Table of minimum direct gap and mean nearest-neighbour distance for films with (0001) faces

We calculate the minimum direct gap and mean nearest-neighbour distance of 9 films with (0001) faces with LDA in GPAW, and the table below gives the results.

```
crystal,crystal structure,film,minimum direct gap (eV),mean nearest-neighbour distance (Å)
KMo3S3(0001),P6_3/m,8.8 Å,0.2,2.5040
Na3Bi(0001),P6_3/mmc,9.6 Å,0.2,3.0734
Bi(0001),R-3m,3.8 Å,0.5,3.0469
Te(0001),P3_121,11.9 Å,0.5,3.0222
In2S3(0001),R-3c,11.6 Å,0.8,2.5347
GeS2(0001),P3_221,9.2 Å,1.5,2.1666
GeO2(0001),P3_121,7.5 Å,2.8,1.7610
Ga2O3(0001),R-3c,6.7 Å,3.1,1.8806
LuOF(0001),R-3m,6.2 Å,4.9,2.2055
```

The mean nearest-neighbour distance of GeS2(0001) is 2.1666 Å and that of LuOF(0001) is 2.2055 Å, almost the same, yet the minimum direct gap differs clearly, 1.5 eV against 4.9 eV. As a tendency, the table pairs a larger mean nearest-neighbour distance with a smaller minimum direct gap. Bi(0001) and KMo3S3(0001) go against this tendency. The mean nearest-neighbour distance of Bi(0001) is larger (3.0469 Å against 2.5040 Å), yet its minimum direct gap is larger (0.5 eV against 0.2 eV). Averaged over the 3 crystals that contain oxygen, the minimum direct gap is 3.6 eV, against 0.6 eV for the remaining crystals.